The table lists the effective electron mass, elastic constant C44 and Poisson's ratio of 6 crystals that contain titanium, calculated with PBEsol in GPAW.

```
crystal,structure,electron mass (mₑ),C44 (GPa),Poisson's ratio
Mg4TiSnO8,F-43m,0.35,92.93,0.291
ZrTiO4,R-3m,0.92,178.06,0.329
TiCoAs,half-Heusler,2.75,101.28,0.272
TiCoP,half-Heusler,0.59,119.46,0.268
CaTiO3,cubic perovskite,0.53,97.27,0.257
TiNiGe,half-Heusler,0.89,100.49,0.264
```

No crystal in the table exceeds the effective electron mass of TiCoAs, which is 2.75 mₑ, and none falls below that of Mg4TiSnO8, which is 0.35 mₑ. There is a general tendency for the elastic constant C44 to be higher where the effective electron mass is larger. Compare TiCoAs (effective electron mass 2.75 mₑ, elastic constant C44 101.28 GPa) with ZrTiO4 (effective electron mass 0.92 mₑ, elastic constant C44 178.06 GPa). The effective electron mass is larger for TiCoAs, but the elastic constant C44 is lower, contrary to the tendency. Averaged over the 3 crystals that contain oxygen, the effective electron mass is 0.60 mₑ, compared with 1.41 mₑ for the rest.